**Density and volume per atom of crystals of three elements**

We calculated the density and volume per atom of 14 crystals of three elements. The method was r2SCAN, and the runs were done in VASP 6.6.1.

<table>
<tr><th>crystal</th><th>structure</th><th>density (g/cm³)</th><th>volume per atom (Å³)</th></tr>
<tr><td>Fe2Co2Pt</td><td>R3m</td><td>11.292</td><td>12.49</td></tr>
<tr><td>Pd8SiGe3</td><td>P-6m2</td><td>10.236</td><td>14.83</td></tr>
<tr><td>ZnBi2O6</td><td>P4_2/mnm</td><td>8.304</td><td>12.87</td></tr>
<tr><td>LiGa2Ru</td><td>Heusler</td><td>7.603</td><td>13.51</td></tr>
<tr><td>Ti2NbGe6</td><td>C222</td><td>7.250</td><td>15.89</td></tr>
<tr><td>CoPtSi4</td><td>R-3m</td><td>7.162</td><td>14.16</td></tr>
<tr><td>TiWSi4</td><td>Amm2</td><td>6.835</td><td>13.93</td></tr>
<tr><td>Mg4TlAg3</td><td>Im-3m</td><td>6.779</td><td>19.14</td></tr>
<tr><td>Ga3InAs4</td><td>I-42m</td><td>5.370</td><td>24.11</td></tr>
<tr><td>NaNiO2</td><td>R-3m</td><td>4.867</td><td>9.70</td></tr>
<tr><td>CdSnSe2</td><td>P-4m2</td><td>4.844</td><td>33.34</td></tr>
<tr><td>Li2SnTe3</td><td>Cm</td><td>4.422</td><td>32.26</td></tr>
<tr><td>ScTiO3</td><td>cubic perovskite</td><td>4.206</td><td>11.12</td></tr>
<tr><td>VHO2</td><td>Cmcm</td><td>4.054</td><td>8.60</td></tr>
</table>

Now compare the density with the volume per atom. In this table there is no clear relation between them. Density is the mean atomic mass divided by the volume per atom. With mass in u and volume in Å³, we multiply by 1.6605 to get g/cm³. Now split the table. 4 crystals contain oxygen. Their mean volume per atom is 10.57 Å³. The others average 19.37 Å³. Compare NaNiO2 and CdSnSe2. Their density is nearly the same, 4.867 g/cm³ and 4.844 g/cm³. Their volume per atom is clearly different, 9.70 Å³ and 33.34 Å³. In the table, CdSnSe2 has the largest volume per atom. That value is 33.34 Å³. At the other end sits VHO2, with 8.60 Å³.